Calculated distance to the site's neighbours, maximum gap near the Fermi level and change in volume per atom for point defects in crystals that contain boron

This memo covers 12 point defects in crystals that contain boron. For each one the table gives distance to the site's neighbours, maximum gap near the Fermi level and change in volume per atom, as calculated with r2SCAN in VASP.

```json
[
  {"crystal": "Al4BAs5", "crystal structure": "R3m", "defect": "Mg-doped, cell of 30 atoms", "mean distance to neighbours (Å)": 2.53, "max. gap near the Fermi level (eV)": 0.4, "change in volume (%)": 0.83},
  {"crystal": "Al2GaBP4", "crystal structure": "Pmm2", "defect": "Si-doped, cell of 32 atoms", "mean distance to neighbours (Å)": 2.33, "max. gap near the Fermi level (eV)": 1.0, "change in volume (%)": 2.20},
  {"crystal": "B2PN", "crystal structure": "P-4m2", "defect": "Si-doped, cell of 32 atoms", "mean distance to neighbours (Å)": 2.01, "max. gap near the Fermi level (eV)": 0.6, "change in volume (%)": 4.19},
  {"crystal": "Al3BAs2P2", "crystal structure": "P3m1", "defect": "Si-doped, cell of 32 atoms", "mean distance to neighbours (Å)": 2.26, "max. gap near the Fermi level (eV)": 0.7, "change in volume (%)": 2.48},
  {"crystal": "BN", "crystal structure": "wurtzite", "defect": "Se-doped, cell of 36 atoms", "mean distance to neighbours (Å)": 1.88, "max. gap near the Fermi level (eV)": 4.6, "change in volume (%)": 6.12},
  {"crystal": "MgSnB2O6", "crystal structure": "R-3", "defect": "12.5% Si", "mean distance to neighbours (Å)": 1.61, "max. gap near the Fermi level (eV)": 4.0, "change in volume (%)": 2.63},
  {"crystal": "BP", "crystal structure": "zinc blende", "defect": "Cd-doped, cell of 54 atoms", "mean distance to neighbours (Å)": 2.30, "max. gap near the Fermi level (eV)": 0.8, "change in volume (%)": 3.38},
  {"crystal": "TlBS3", "crystal structure": "P2_1/c", "defect": "25% Si", "mean distance to neighbours (Å)": 3.17, "max. gap near the Fermi level (eV)": 0.7, "change in volume (%)": 1.52},
  {"crystal": "SrSnB2O6", "crystal structure": "R-3", "defect": "In-doped, cell of 40 atoms", "mean distance to neighbours (Å)": 2.15, "max. gap near the Fermi level (eV)": 4.4, "change in volume (%)": 1.18},
  {"crystal": "KBe2BO3F2", "crystal structure": "R32", "defect": "Rb-doped, cell of 36 atoms", "mean distance to neighbours (Å)": 2.82, "max. gap near the Fermi level (eV)": 6.9, "change in volume (%)": 1.98},
  {"crystal": "LiBO2", "crystal structure": "I-42d", "defect": "Co-doped, cell of 32 atoms", "mean distance to neighbours (Å)": 1.81, "max. gap near the Fermi level (eV)": 3.6, "change in volume (%)": 6.20},
  {"crystal": "B3SbAs2", "crystal structure": "P3m1", "defect": "Te-doped, cell of 24 atoms", "mean distance to neighbours (Å)": 2.27, "max. gap near the Fermi level (eV)": 0.8, "change in volume (%)": 2.40}
]
```

Co-doped LiBO2 comes out on top for change in volume per atom with 6.20 %, while Mg-doped Al4BAs5 sits at the bottom with 0.83 %. In most cases a larger change in volume per atom goes along with a smaller distance to the site's neighbours. Si-doped Al2GaBP4 goes against this: its change in volume per atom is larger than that of In-doped SrSnB2O6 (2.20 % against 1.18 %), yet its distance to the site's neighbours is larger (2.33 Å against 2.15 Å).